The table lists 6 crystals of space group I4_1/a that contain sulfur together with their lattice parameter a, band gap and formation energy. All values were calculated with r2SCAN in the unnamed plane-wave code.

| crystal | a (Å) | band gap (eV) | formation energy (eV/atom) |
|---|---|---|---|
| LaNbS4 | 6.44 | 1.583 | -1.600 |
| LuNbS4 | 6.23 | 0.898 | -1.423 |
| BaWS4 | 6.52 | 1.772 | -1.251 |
| SrWS4 | 6.37 | 1.441 | -1.180 |
| CaWS4 | 6.23 | 1.145 | -1.091 |
| HfGeS4 | 5.93 | 0.350 | -0.936 |

Compare any two crystals in the table. In most cases, the one with the larger lattice parameter a also has the larger band gap. Some crystals here contain tungsten, namely 3 of them. Their lattice parameter a averages 6.37 Å. The rest average 6.20 Å.